**Table of volume per atom and formation energy for crystals that contain dysprosium**

Below are calculated values of volume per atom and formation energy for 19 crystals that contain dysprosium. The calculations used PBE in VASP 6.6.1. The mean atomic mass is not a calculated result. It follows from the formula. Some of these crystals exist only on paper. The calculations do not tell which of them can be made.

| crystal | volume per atom (Å³) | mean atomic mass (u) | formation energy (eV/atom) |
|---|---|---|---|
| Dy3V13C2 (P6/mmm) | 15.34 | 65.21 | 0.071 |
| Dy6Mn23Ge (Fm-3m) | 15.54 | 77.04 | 0.054 |
| Dy9Mn5Cu4 (Pmmm) | 21.89 | 110.63 | 0.027 |
| DyFe4C4 (P4_2/n) | 9.67 | 48.21 | 0.022 |
| DyTiCo11 (Imm2) | 12.44 | 66.05 | -0.138 |
| Dy3V2B2C3 (I4/mmm) | 13.99 | 64.70 | -0.251 |
| Dy12In3Co2 (I4/mmm) | 27.25 | 141.90 | -0.271 |
| DyZn2Fe4Si4 (I-42m) | 14.85 | 57.18 | -0.312 |
| DyMnAl3 (P4/mmm) | 17.84 | 59.68 | -0.333 |
| Dy3Fe6Si2 (Im-3m) | 15.54 | 79.89 | -0.339 |
| Dy7V4InGe12 (P4/m) | 20.50 | 96.99 | -0.511 |
| DyGa2Ni3 (P-62m) | 15.06 | 79.67 | -0.560 |
| Dy2CoSi3Ge (Cmcm) | 18.86 | 77.26 | -0.567 |
| Dy2MnIr5B2 (P4/mbm) | 14.58 | 136.27 | -0.651 |
| Dy2Fe3Ru9P7 (P-6) | 14.15 | 77.09 | -0.682 |
| Dy3Co3As4 (I-43d) | 18.39 | 96.40 | -0.746 |
| DyPdBi (half-Heusler) | 25.91 | 159.30 | -0.862 |
| Dy3MnAlS7 (P6_3) | 20.05 | 66.15 | -1.872 |
| DyBi2IO4 (P4/mmm) | 19.04 | 96.42 | -1.897 |

In this table, the mean atomic mass tends to be higher where the volume per atom is larger. Dy3MnAlS7 has a larger volume per atom than Dy2MnIr5B2, at 20.05 Å³ against 14.58 Å³. Yet its mean atomic mass is lower, at 66.15 u against 136.27 u.